The defect formation energy, outward shift of the neighbours and maximum shift of a host atom of point defects in crystals that contain cadmium from calculations

For 19 point defects in crystals that contain cadmium, we compute the defect formation energy, outward shift of the neighbours and maximum shift of a host atom with PET-MAD-S 1.6, using UPET 0.3.1, and collect the results in the table below.

```
crystal,crystal structure,defect,defect formation energy (eV),mean outward shift of neighbours (Å),max. shift of a host atom (Å)
Cd2AsP3,C2,"P vacancy (next to 2 P), cell of 23 atoms",1.710,-0.59,0.6
Li2CdSiGe2,R3m,"Si vacancy, cell of 23 atoms",0.460,-0.53,2.2
Zn6CdHgS8,P3m1,"S vacancy (site 1 of 8), cell of 47 atoms",2.290,-0.38,0.5
CdSnAs2,I-42d,"Cd vacancy, cell of 31 atoms",2.216,-0.30,0.3
Cd4PbS5,C2/m,"S vacancy (next to 6 Cd), cell of 29 atoms",3.340,-0.29,0.6
CdSnSb2,R3m,"Sb vacancy (next to 1 Cd and 3 Sn), cell of 27 atoms",1.635,-0.23,0.4
Na2CdPb,F-43m,"Pb vacancy, cell of 31 atoms",1.557,-0.18,0.4
ZnCdHg2Te4,I-4,"Zn-on-Hg antisite (site 2 of 2), cell of 32 atoms",-0.627,-0.15,0.1
ZnCdTeSe,P3m1,"Zn vacancy, cell of 35 atoms",2.770,-0.14,0.2
Na2Cd3S4,P-43m,"Na vacancy (site 2 of 2), cell of 35 atoms",3.653,-0.13,0.1
MgCd2Hg3Te6,P3m1,"Te vacancy (next to 3 Hg and 1 Mg), cell of 35 atoms",1.661,-0.11,2.0
Cd2SeS,P-4m2,"S-on-Se antisite, cell of 32 atoms",-0.129,-0.08,0.1
CaLaCd2,Heusler,"Ca-on-La antisite, cell of 32 atoms",0.183,0.01,0.0
Cd2HgSeS2,P3m1,"Hg-on-Cd antisite (next to 4 S), cell of 24 atoms",1.198,0.02,0.0
Cd3Se2S,P-3m1,"Se-on-S antisite, cell of 24 atoms",0.177,0.05,0.0
MgCdSeS,P3m1,"Se-on-S antisite, cell of 36 atoms",0.277,0.09,0.1
CdPbSe2,R-3m,"Pb vacancy, cell of 27 atoms",1.892,0.11,0.1
CdPbTeSe,R3m,"Pb vacancy, −0.5% biaxial strain in the (0001) plane, cell of 27 atoms",1.573,0.13,0.2
Cd4Te2SeS,Pm,"Te-on-S antisite, cell of 32 atoms",0.334,0.22,0.2
```

At 0.22 Å, the outward shift of the neighbours of the Te-on-S antisite in Cd4Te2SeS is the largest outward shift of the neighbours in the table. The smallest outward shift of the neighbours belongs to the P vacancy in Cd2AsP3, with -0.59 Å. Most crystals follow one pattern here: the larger the outward shift of the neighbours, the smaller the maximum shift of a host atom. Compared with the Cd vacancy in CdSnAs2, the Te vacancy in MgCd2Hg3Te6 goes against the trend. It has a larger outward shift of the neighbours, -0.11 Å instead of -0.30 Å, and still its maximum shift of a host atom of 2.0 Å is larger than the 0.3 Å of the Cd vacancy in CdSnAs2. The mean outward shift of the neighbours is 0.05 Å for the 8 crystals that contain selenium, compared with -0.26 Å for the rest of the table. All defects here are neutral. Their energies refer to atoms exchanged with the pure elements.